For 11 films that contain germanium, we collect here the surface energy and mean nearest-neighbour distance as obtained from SevenNet-0 calculations carried out in SevenNet.

| crystal | crystal structure | film | surface energy (J/m²) | mean nearest-neighbour distance (Å) |
|---|---|---|---|---|
| ZrGe(100) | Pnma | 7.1 Å | 1.82 | 2.704 |
| Ge6TeSe5(010) | Cm | 11.9 Å | 0.20 | 2.582 |
| BaMnCoGe2(010) | Fdd2 | 5.3 Å | 0.77 | 2.559 |
| TiGe2(010) | Fddd | 4.3 Å | 0.91 | 2.554 |
| ReGe2(100) | C2/m | 12.0 Å | 1.19 | 2.559 |
| GeSnO4(001) | P2_1/c | 4.9 Å | 0.99 | 1.823 |
| Cu2GeSe3(010) | Cc | 17.6 Å | 0.28 | 2.403 |
| Si3GeC2(100) | C2 | 14.9 Å | 1.01 | 1.947 |
| VMo2Si5Ge(010) | Cm | 6.8 Å | 1.18 | 2.529 |
| WGe2(100) | I4/mmm | 8.3 Å | 1.14 | 2.616 |
| MnNiGe(11-20) | P6_3/mmc | 6.1 Å | 1.31 | 2.452 |

For these crystals, the surface energy and the mean nearest-neighbour distance appear to vary independently of one another. In terms of surface energy, the table spans from Ge6TeSe5(010), at 0.20 J/m², up to ZrGe(100), at 1.82 J/m².